## Crystals of space group P3m1 that contain chlorine compared by lattice parameter c, mean nearest-neighbour distance, band gap and minimum optical phonon frequency

Calculated values only: lattice parameter c, mean nearest-neighbour distance, band gap and minimum optical phonon frequency of 7 crystals of space group P3m1 that contain chlorine, obtained with the unnamed code at the PBEsol level.

| crystal | c (Å) | mean nearest-neighbour distance (Å) | band gap (eV) | min. optical phonon at Γ (cm⁻¹) |
|---|---|---|---|---|
| PbSbCl | 5.24 | 3.022 | 0.00 | 23.77 |
| GeSbCl | 5.35 | 2.777 | 0.00 | 17.59 |
| InAgAsCl | 6.94 | 2.541 | 0.27 | 23.93 |
| CuAgCl2 | 6.82 | 2.324 | 0.32 | 22.83 |
| Cu2ICl | 6.51 | 2.365 | 0.45 | 27.96 |
| LiCuBrCl | 6.42 | 2.358 | 1.27 | 37.32 |
| Li2BrCl | 6.40 | 2.390 | 5.03 | 57.44 |

At 57.44 cm⁻¹, the minimum optical phonon frequency of Li2BrCl is the highest in the set, while GeSbCl sits at the bottom with 17.59 cm⁻¹. In general, band gap and minimum optical phonon frequency go up together here, with a few departures. CuAgCl2 and PbSbCl go against this: CuAgCl2 has the larger band gap (0.32 eV against 0.00 eV), yet its minimum optical phonon frequency is lower, 22.83 cm⁻¹ against 23.77 cm⁻¹. Measured band gaps are usually larger than those from PBEsol.